### Table of minimum optical phonon frequency and band gap for crystals that contain sulfur

The following table contains the minimum optical phonon frequency and band gap of 12 crystals that contain sulfur. These values were obtained by calculation with WC, run in SIESTA 5.4.2.

| crystal | structure | min. optical phonon at Γ (cm⁻¹) | band gap (eV) |
|---|---|---|---|
| SrCd2S3 | Cmmm | -81 | 0.000 |
| Hg2SeS | R-3m | -67 | 0.000 |
| Ta2S5 | I4/mmm | -60 | 0.000 |
| NaLiS2 | P6_3/mmc | -26 | 0.842 |
| HgPbS2 | P3m1 | 12 | 0.833 |
| Zn3Cd2Se2S3 | R3m | 24 | 0.824 |
| MgPbS2 | R3m | 28 | 1.210 |
| Ca2SO | Pmma | 44 | 0.831 |
| MgIn2S4 | spinel | 47 | 1.702 |
| Zn3TeS2 | I-4m2 | 52 | 1.167 |
| AgBiS2 | R-3m | 80 | 0.325 |
| MgSc2S4 | spinel | 82 | 1.444 |

On the whole, where the minimum optical phonon frequency was higher, the band gap was larger too. This tendency did not hold for AgBiS2 and NaLiS2. Although AgBiS2 had the higher minimum optical phonon frequency (80 cm⁻¹ against -26 cm⁻¹), its band gap of 0.325 eV was smaller than the 0.842 eV of NaLiS2. For the 3 crystals in the table that contain magnesium, the minimum optical phonon frequency averaged 52 cm⁻¹. The remaining crystals averaged -2 cm⁻¹. The highest minimum optical phonon frequency in the table was that of MgSc2S4 (82 cm⁻¹), and the lowest was that of SrCd2S3 (-81 cm⁻¹). Imaginary phonon frequencies were written as negative values in the table. A structure with one or more of them was taken as not stable in this form.